### Films that contain oxygen: mean nearest-neighbour distance, band gap and surface energy

Using CP2K with PBE, we calculated the mean nearest-neighbour distance, band gap and surface energy of 6 films that contain oxygen. Here are the numbers.

```
crystal        crystal structure   film  mean nearest-neighbour distance (Å)  band gap (eV)  surface energy (J/m²)
LaCuO2(11-20)               R-3m  9.5 Å                                1.958          2.010                  0.742
GeO2(001)                 rutile  7.2 Å                                1.855          0.400                  2.036
Al2CO(11-20)                 R3m  6.5 Å                                1.870          0.347                  1.379
ZnCdO2(110)               P4/mmm  9.2 Å                                2.198          0.000                  0.382
La2BiO2(100)              I4/mmm  6.1 Å                                2.486          0.000                  0.756
IrO2(001)                 rutile  7.9 Å                                1.932          0.000                  2.525
```

- The surface energy is highest for IrO2(001) (2.525 J/m²) and lowest for ZnCdO2(110) (0.382 J/m²).
- There is a tendency for a larger mean nearest-neighbour distance to come with a lower surface energy, with some exceptions.
- The trend does not hold for La2BiO2(100) and LaCuO2(11-20). The mean nearest-neighbour distance is 2.486 Å for La2BiO2(100) and 1.958 Å for LaCuO2(11-20), while the surface energy is 0.756 J/m² for La2BiO2(100), which is higher than the 0.742 J/m² of LaCuO2(11-20).